Calculated mean nearest-neighbour distance, ionisation energy and electron affinity for a set of films with (100) faces

Gathered in the table are 17 films with (100) faces, together with their mean nearest-neighbour distance, ionisation energy and electron affinity as calculated with the unnamed code using r2SCAN.

| crystal | crystal structure | film | mean nearest-neighbour distance (Å) | ionisation energy (eV) | electron affinity (eV) |
|---|---|---|---|---|---|
| SrCu2SiS4(100) | I-42m | 6.1 Å | 2.293 | 5.0 | 3.325 |
| ZnCd4Te4Se(100) | I-4m2 | 6.7 Å | 2.693 | 5.5 | 3.812 |
| Sc2GaN3(100) | Cmc2_1 | 5.4 Å | 2.003 | 3.3 | 1.912 |
| AgSbS(100) | Pnma | 12.3 Å | 2.455 | 4.8 | 4.341 |
| Ag3AsS4(100) | Pmn2_1 | 15.5 Å | 2.306 | 5.9 | 4.602 |
| Sc2O3(100) | C2/m | 22.5 Å | 2.037 | 6.8 | 2.522 |
| SrO2(100) | Cmcm | 7.7 Å | 1.819 | 4.3 | 1.363 |
| Cu2SiS3(100) | Cmc2_1 | 16.2 Å | 2.163 | 5.2 | 3.455 |
| Sc3GaN4(100) | I4/mmm | 9.0 Å | 2.145 | 3.9 | 2.651 |
| CdAg2SiS4(100) | I-42m | 13.8 Å | 2.258 | 6.2 | 5.167 |
| InTlS2(100) | I4/mcm | 3.9 Å | 2.679 | 5.9 | 4.114 |
| MgNb2S4(100) | Pnnm | 5.7 Å | 2.434 | 4.2 | 3.697 |
| BeCdSn2P4(100) | I-4 | 5.7 Å | 2.293 | 4.8 | 3.629 |
| Ba2Cu2O3(100) | C2/m | 19.4 Å | 1.984 | 3.5 | 1.372 |
| Y10Se2O13(100) | – | 11 Å, Se at the surface | 2.247 | 4.9 | 3.200 |
| LaTaO4(100) | I-4m2 | 10.0 Å | 2.005 | 5.7 | 2.855 |
| Ba2SnPbO6(100) | I4/m | 8.9 Å | 2.154 | 6.1 | 5.259 |

On the whole, the mean nearest-neighbour distance and the electron affinity rise together: where the mean nearest-neighbour distance is larger, the electron affinity is usually larger too. One departure from the trend concerns MgNb2S4(100) and Ba2SnPbO6(100). Although the mean nearest-neighbour distance of MgNb2S4(100) is larger, at 2.434 Å compared with 2.154 Å, its electron affinity is smaller, 3.697 eV against 5.259 eV. Likewise, ZnCd4Te4Se(100) has a larger mean nearest-neighbour distance than CdAg2SiS4(100), with 2.693 Å against 2.258 Å, but its electron affinity of 3.812 eV is nonetheless smaller than that of CdAg2SiS4(100), which is 5.167 eV. Although the mean nearest-neighbour distances of CdAg2SiS4(100) (2.258 Å) and Y10Se2O13(100) (2.247 Å) are almost equal, their electron affinities differ markedly, at 5.167 eV and 3.200 eV. At one end of the range of mean nearest-neighbour distances stands ZnCd4Te4Se(100) with 2.693 Å, at the other SrO2(100) with 1.819 Å.